Using VASP 6.6.1 with PBEsol, the distance to the site's neighbours and change in volume per atom were calculated for 16 phosphorus-doped crystals that contain sulfur, and the table below gives the values.

| crystal | crystal structure | defect | mean distance to neighbours (Å) | change in volume (%) |
|---|---|---|---|---|
| Sn2TeS3 | R-3m | P-doped, cell of 24 atoms | 2.586 | -2.171 |
| Pb3SeS2 | P2/m | P-doped, cell of 24 atoms | 2.881 | -2.002 |
| Pb3Se2S | I4/mmm | P-doped, cell of 30 atoms | 2.891 | -1.456 |
| ZnHgSeS | P3m1 | P-doped, cell of 36 atoms | 2.312 | -0.968 |
| CdHgTeS | P3m1 | P-doped, cell of 32 atoms | 2.458 | -0.462 |
| Zn6Be2TeSeS6 | Pm | P-doped, cell of 32 atoms | 2.263 | -0.422 |
| CuSbS2 | Pnma | P-doped, cell of 32 atoms | 2.351 | -0.151 |
| CdHg5SeS5 | P3m1 | P-doped, cell of 36 atoms | 2.445 | -0.147 |
| Cd2HgS3 | I-4m2 | P-doped, cell of 30 atoms | 2.481 | -0.065 |
| MgZn4SeS4 | R3m | P-doped, cell of 30 atoms | 2.353 | 0.119 |
| ZrSiS | Cmme | P-doped, +1.6% biaxial strain in the (110) plane, cell of 24 atoms | 2.686 | 0.122 |
| LaS2 | P2_1/c | P-doped, cell of 24 atoms | 2.934 | 0.200 |
| LiGaS2 | P-3m1 | P-doped, cell of 36 atoms | 2.536 | 0.386 |
| Zr2CS | P6_3/mmc | P-doped, cell of 32 atoms | 2.468 | 2.491 |
| Ba2Ag2CS | P-6m2 | P-doped, cell of 24 atoms | 2.682 | 2.713 |
| TiSn3Se4S4 | Cm | P-doped, cell of 24 atoms | 2.388 | 3.121 |

As far as this table shows, the distance to the site's neighbours cannot be told from the change in volume per atom.